# Density of states near the Fermi level and Fermi velocity of crystals of three elements

The table lists the density of states near the Fermi level and Fermi velocity of 11 crystals of three elements, calculated with WC in PySCF. The crystal structures had been relaxed beforehand with PBEsol. Unlike the other quantities, the mean atomic mass is obtained from the formula rather than from the calculations.

| crystal | DOS within 0.2 eV of the Fermi level (states/eV per atom) | mean atomic mass (u) | mean Fermi velocity (×10⁵ m/s) |
|---|---|---|---|
| MoSiC2 (P-4m2) | 0.7 | 37.0 | 3.913 |
| Nb2AsP (P-6m2) | 0.2 | 72.9 | 3.003 |
| Mo2AsP (P-6m2) | 0.4 | 74.4 | 5.989 |
| LiYAg2 (P4/mmm) | 0.6 | 77.9 | 5.562 |
| Al2PtMo (P4/mmm) | 0.7 | 86.2 | 3.605 |
| Al2PtRu (P4/mmm) | 0.2 | 87.5 | 7.930 |
| LiLaAg2 (P4/mmm) | 0.6 | 90.4 | 5.719 |
| VCrBi2 (P-3m1) | 0.8 | 130.2 | 2.541 |
| CdPbTe2 (R-3m) | 0.2 | 143.7 | 5.151 |
| PrCdAu2 (Heusler) | 3.4 | 161.8 | 1.112 |
| PrCdHg2 (Heusler) | 4.0 | 163.6 | 0.802 |

The data show a tendency for the density of states near the Fermi level to be lower in crystals whose Fermi velocity is higher. LiYAg2 and Nb2AsP depart from this tendency. LiYAg2 has the higher Fermi velocity (5.562 ×10⁵ m/s against 3.003 ×10⁵ m/s), yet its density of states near the Fermi level (0.6 states/eV per atom) is higher than that of Nb2AsP (0.2 states/eV per atom). Al2PtRu has the highest Fermi velocity in the table (7.930 ×10⁵ m/s), and PrCdHg2 the lowest Fermi velocity (0.802 ×10⁵ m/s).